**Shear modulus, elastic constant C12 and density for a set of crystals that contain germanium**

This section collects shear modulus, elastic constant C12 and density for 6 crystals that contain germanium. The values are results of SevenNet-0 calculations carried out with SevenNet 0.13.0.

| crystal | structure | shear modulus (GPa) | C12 (GPa) | density (g/cm³) |
|---|---|---|---|---|
| Mg2Ge | antifluorite | 20.1 | 33.46 | 3.0 |
| Si3GeSn2 | P3m1 | 7.8 | 42.04 | 4.3 |
| GeSnPb6C6 | R3m | 15.3 | 68.34 | 8.8 |
| MgZrCdGeO6 | R3 | 74.9 | 124.66 | 5.7 |
| VSiGe | I4mm | 62.5 | 146.09 | 6.1 |
| Ge5SnN8 | F-43m | 91.4 | 174.18 | 6.5 |

When the crystals are compared pairwise, the one with the higher density mostly has the higher elastic constant C12 too. An exception is found in GeSnPb6C6 and VSiGe. The density is 8.8 g/cm³ for GeSnPb6C6 and 6.1 g/cm³ for VSiGe, so GeSnPb6C6 has the higher density, while its elastic constant C12, 68.34 GPa, is lower than that of VSiGe, 146.09 GPa. The highest density in the table belongs to GeSnPb6C6, at 8.8 g/cm³, and the lowest to Mg2Ge, at 3.0 g/cm³.